This table collects calculated values of density of states near the Fermi level, bulk modulus and longitudinal speed of sound for 14 crystals of space group Pmma. The calculations used PBEsol as implemented in VASP.

| crystal | DOS within 0.2 eV of the Fermi level (states/eV per atom) | bulk modulus (GPa) | longitudinal speed of sound (km/s) |
|---|---|---|---|
| IrW | 0.60 | 366.5 | 5.497 |
| IrMo | 0.67 | 342.1 | 6.041 |
| GeSn | 0.10 | 51.3 | 3.973 |
| SrCa | 1.24 | 14.8 | 3.368 |
| Nb3V | 1.43 | 183.3 | 5.263 |
| PtRe | 0.88 | 357.7 | 5.064 |
| CdAu | 0.30 | 117.5 | 3.234 |
| CoW | 0.85 | 309.1 | 5.324 |
| SiSn | 0.15 | 60.2 | 4.785 |
| FeNi2Pt | 0.80 | 231.0 | 5.353 |
| PtMo | 0.72 | 306.6 | 5.636 |
| TaPt | 0.78 | 271.1 | 4.697 |
| RuW | 1.04 | 328.3 | 5.351 |
| MgCd | 0.29 | 51.4 | 3.819 |

The bulk modulus is highest for IrW (366.5 GPa). It is lowest for SrCa (14.8 GPa). Crystals with a higher bulk modulus tend to have a higher longitudinal speed of sound as well. Compare PtRe with FeNi2Pt. The bulk modulus is 357.7 GPa for PtRe and 231.0 GPa for FeNi2Pt. The longitudinal speed of sound, however, is 5.064 km/s for PtRe and 5.353 km/s for FeNi2Pt, so it is lower for PtRe.